# Computed ionisation energy, surface energy and electron affinity for a set of films that contain rubidium

The table lists the ionisation energy, surface energy and electron affinity of 7 films that contain rubidium, which I calculated with PBE in VASP.

| crystal | crystal structure | film | ionisation energy (eV) | surface energy (J/m²) | electron affinity (eV) |
|---|---|---|---|---|---|
| Rb2O(10-11) | R-3m | 7.3 Å | 1.830 | 0.2 | 1.5 |
| Rb2SnO2(100) | P2_12_12_1 | 8.8 Å | 2.584 | 0.2 | 0.8 |
| CsRbF2(11-20) | R-3m | 6.3 Å | 4.962 | 0.3 | 1.1 |
| CsRbICl(11-20) | R3m | 7.7 Å | 5.040 | 0.2 | 1.7 |
| Rb2LiFeF6(11-20) | P-3m1 | 6.1 Å | 5.835 | 0.2 | 4.2 |
| Rb2TeCl6(111) | Fm-3m | 18.3 Å | 6.217 | 0.0 | 3.5 |
| Rb2TiCl6(111) | Fm-3m | 17.7 Å | 6.705 | 0.1 | 4.5 |

The electron affinity ranges from 0.8 eV for Rb2SnO2(100) to 4.5 eV for Rb2TiCl6(111). The electron affinity and the ionisation energy tend to go together: a larger electron affinity mostly comes with a higher ionisation energy. One exception is Rb2O(10-11): its electron affinity is larger than that of Rb2SnO2(100) (1.5 eV against 0.8 eV), yet its ionisation energy is lower (1.830 eV against 2.584 eV). Split by whether they contain chlorine, the crystals give mean electron affinities of 3.2 eV (the 3 that do) and 1.9 eV (the rest).